## Table of maximum zone-centre phonon frequency without LO shift, formation energy and minimum direct gap, crystals of three elements

Below, 8 crystals of three elements with their maximum zone-centre phonon frequency without LO shift, formation energy and minimum direct gap, each value calculated at the WC level in SIESTA 5.4.2.

| crystal | structure | max. phonon at Γ, no LO shift (cm⁻¹) | formation energy (eV/atom) | minimum direct gap (eV) |
|---|---|---|---|---|
| Mg3HgF8 | C2/m | 509.05 | -3.10 | 3.618 |
| NaAgCl2 | R3m | 218.94 | -1.14 | 2.239 |
| MgSc2S4 | spinel | 363.34 | -1.93 | 1.444 |
| ScInN2 | R3m | 585.82 | -1.04 | 1.394 |
| Na4HgSb2 | R-3m | 205.74 | -0.36 | 0.911 |
| NaLiS2 | P6_3/mmc | 463.85 | -0.98 | 0.842 |
| Al2SbAs | R3m | 358.40 | -0.28 | 0.502 |
| Pb3Te2Se | I4/mmm | 118.05 | -0.45 | 0.421 |

Of all entries, Al2SbAs has the highest formation energy, at -0.28 eV/atom. Mg3HgF8 has the lowest, at -3.10 eV/atom. As minimum direct gap goes up, formation energy mostly goes down: entries with a larger minimum direct gap usually show a lower formation energy. NaAgCl2 goes against this: its minimum direct gap is larger than that of MgSc2S4 (2.239 eV against 1.444 eV), yet its formation energy is higher (-1.14 eV/atom against -1.93 eV/atom).